**Computed mean nearest-neighbour distance, formation energy and density of crystals that contain titanium**

We report the mean nearest-neighbour distance, formation energy and density of 13 crystals that contain titanium. All values were computed with LDA in GPAW 26.7.0.

```
crystal    structure  mean nearest-neighbour distance (Å)  formation energy (eV/atom)  density (g/cm³)
TiAlRuW        F-43m                                 2.64                       -0.16           10.553
Ba2TiVS6       P-3m1                                 2.54                       -1.71            4.543
TiSn4SeS9       P3m1                                 2.53                       -0.67            4.673
ZrTi3Si4          Pm                                 2.48                       -0.87            4.830
NaTiSeS         Pmm2                                 2.43                       -1.05            3.064
Ti2NbSiC2      P-6m2                                 2.20                       -0.84            5.646
ZrHfTi2N4         Cm                                 2.13                       -2.12            8.494
TiMoN2      P6_3/mmc                                 2.12                       -1.41            7.576
TiNbPb2O6     P4/mmm                                 2.11                       -2.50            8.819
BaTiO3          P4mm                                 2.08                       -3.48            6.263
KTi2BiO6       Fm-3m                                 2.08                       -2.69            6.411
ZrTiPb2O6       Pmm2                                 2.02                       -2.71            8.236
TiO             C2/m                                 2.00                       -2.91            5.200
```

In most cases, the crystals with a larger mean nearest-neighbour distance also have a higher formation energy. Ba2TiVS6 and Ti2NbSiC2 form an exception. Ba2TiVS6 leads in mean nearest-neighbour distance, with 2.54 Å against 2.20 Å. Its formation energy is lower nonetheless, with -1.71 eV/atom against -0.84 eV/atom. At 2.64 Å, TiAlRuW shows the largest mean nearest-neighbour distance of the set. TiO shows the smallest, with 2.00 Å. Volumes from LDA are usually slightly smaller than measured ones. The densities are correspondingly slightly high.